We calculated the density and volume per atom of 9 crystals that contain strontium with MACE-MPA-0. The calculations used MACE. The table gives the results.

| crystal | structure | density (g/cm³) | volume per atom (Å³) |
|---|---|---|---|
| SrMg2 | P6_3/mmc | 2.39 | 31.5 |
| Na2SrGeS4 | I-42m | 2.84 | 24.4 |
| Ba3SrBr4O2 | Cm | 4.40 | 32.1 |
| SrNb2O6 | P4/mmm | 4.77 | 14.3 |
| SrGa3 | Cu3Au type | 5.24 | 23.5 |
| SrRuSe3 | Imma | 6.14 | 23.0 |
| Sr3MgPtO6 | R-3c | 6.25 | 14.0 |
| SrSn2PbO6 | P4/mmm | 7.51 | 13.9 |
| Sr2Pd4BiAs2P | P4mm | 7.70 | 21.4 |

The largest volume per atom in the table belongs to Ba3SrBr4O2 (32.1 Å³). The smallest volume per atom belongs to SrSn2PbO6 (13.9 Å³). The volume per atom largely runs against the density. Crystals with a higher density mostly show a smaller volume per atom. Compare SrRuSe3 with SrNb2O6. The density of SrRuSe3 is higher, at 6.14 g/cm³ against 4.77 g/cm³. But its volume per atom is larger, at 23.0 Å³ against 14.3 Å³. The mean atomic mass of SrRuSe3 is 85.1 u, compared with 41.0 u for SrNb2O6. This outweighs the larger volume per atom of SrRuSe3, so SrRuSe3 is the denser of the two.